Computed substitution energy and distance to the site's neighbours for arsenic-doped crystals

The table below gives calculated values of the substitution energy and distance to the site's neighbours for 9 arsenic-doped crystals. All calculations used PET-OMat-S+D3(BJ) as implemented in UPET 0.3.1.

| crystal | crystal structure | defect | substitution energy (eV) | mean distance to neighbours (Å) |
|---|---|---|---|---|
| Al5GaN6 | P31m | As-doped, cell of 36 atoms | 5.0 | 2.255 |
| Hf2PtS6 | P-3m1 | As-doped, cell of 36 atoms | 2.9 | 2.649 |
| CdS | wurtzite | As-doped, cell of 36 atoms | 2.2 | 2.549 |
| Ga2SeS | P6_3mc | As-doped, −1.5% biaxial strain in the (0001) plane, cell of 32 atoms | 1.8 | 2.405 |
| WSeS | C2/m | As-doped, cell of 24 atoms | 1.8 | 2.563 |
| W3MoSe6S2 | P3m1 | As-doped, cell of 36 atoms | 1.6 | 2.552 |
| W2SeS3 | P3m1 | As-doped, cell of 24 atoms | 1.1 | 2.576 |
| PtSnSe2S2 | P3m1 | As-doped, cell of 36 atoms | 0.6 | 2.476 |
| AlGa4P5 | R3m | As-doped, cell of 30 atoms | 0.4 | 2.427 |

For these crystals, knowing the substitution energy gives little indication of the distance to the site's neighbours. At 2.649 Å, the distance to the site's neighbours of As-doped Hf2PtS6 is the largest in the table. That of As-doped Al5GaN6, 2.255 Å, is the smallest.

All defects considered are neutral. Their energies are given for atoms exchanged with the pure elements.